Listed below are 7 manganese-doped crystals. Their maximum atomic spin moment and substitution energy were calculated in VASP 6.6.1 with LDA.

| crystal | crystal structure | defect | max. spin moment of an atom (μB) | substitution energy (eV) |
|---|---|---|---|---|
| AlCu | R-3m | Mn-doped, cell of 32 atoms | 1.948 | 0.378 |
| Sc2AlInN4 | P2/m | Mn-doped, −0.5% biaxial strain in the (001) plane, cell of 32 atoms | 1.992 | 4.016 |
| Cr5Te8 | C2/m | Mn-doped, cell of 26 atoms | 2.637 | 0.047 |
| Ge5Sn | P3m1 | Mn-doped, cell of 24 atoms | 2.852 | 1.707 |
| Ag | fcc | Mn-doped, cell of 27 atoms | 3.915 | 1.248 |
| Mg5Te3Se2 | R-3m | Mn-doped, cell of 30 atoms | 4.138 | 2.592 |
| Cr2F5 | C2/c | Mn-doped, cell of 28 atoms | 4.446 | 0.077 |

Mn-doped Sc2AlInN4 tops the table in substitution energy with 4.016 eV, and Mn-doped Cr5Te8 comes last with 0.047 eV. Between maximum atomic spin moment and substitution energy there is no clear trend in these data.

Neutral defects only, with energies taken relative to the pure elements as the source and sink of atoms.